# Comparing maximum atomic spin moment, density of states near the Fermi level and degree of spin polarisation near the Fermi level across crystals of two elements

We calculated the maximum atomic spin moment, density of states near the Fermi level and degree of spin polarisation near the Fermi level of 15 crystals of two elements with r2SCAN. The calculations were run in VASP 6.6.1. The results are in the table. The relaxation of the structures was done beforehand, with PBEsol. The column with the mean atomic mass needs no calculation. The formula is enough to find it.

| crystal | max. spin moment of an atom (μB) | mean atomic mass (u) | DOS within 0.2 eV of the Fermi level (states/eV per atom) | degree of spin polarisation (%) |
|---|---|---|---|---|
| Fe2Ir7 (P-31m) | 3.052 | 161.91 | 1.0 | 6.6 |
| Co3Se4 (C2/m) | 1.200 | 70.38 | 0.5 | 9.0 |
| MnAs (Pnma) | 2.441 | 64.93 | 0.5 | 9.2 |
| Al3Co (P-6m2) | 0.830 | 34.97 | 0.5 | 12.9 |
| Mn3Sn (P6_3/mmc) | 2.807 | 70.88 | 0.9 | 20.3 |
| Fe3Sn (P6_3/mmc) | 2.611 | 71.56 | 0.5 | 30.2 |
| TiCo (P-3m1) | 1.989 | 53.40 | 1.1 | 46.1 |
| CoAg (P3m1) | 1.954 | 83.40 | 0.5 | 49.7 |
| YNi5 (P6/mmm) | 0.445 | 63.73 | 0.7 | 51.3 |
| CrSb (NiAs type) | 3.157 | 86.88 | 0.4 | 52.5 |
| Fe7Pt (Cmmm) | 2.874 | 73.25 | 0.6 | 55.7 |
| CoCu (CsCl type) | 1.787 | 61.24 | 0.8 | 64.8 |
| CoPd (Pmmn) | 2.075 | 82.68 | 0.9 | 73.3 |
| GdN (rock salt) | 6.791 | 85.63 | 0.0 | 99.9 |
| VO2 (I4_1/amd) | 1.132 | 27.65 | 0.5 | 100.0 |

The largest maximum atomic spin moment belongs to GdN, with 6.791 μB. The smallest maximum atomic spin moment belongs to YNi5, with 0.445 μB. Crystals with a larger maximum atomic spin moment mostly have a higher mean atomic mass as well. This is a trend, not a strict rule. Compare Mn3Sn with CoAg. The maximum atomic spin moment is larger for Mn3Sn (2.807 μB) than for CoAg (1.954 μB). But the mean atomic mass of Mn3Sn (70.88 u) is lower than that of CoAg (83.40 u).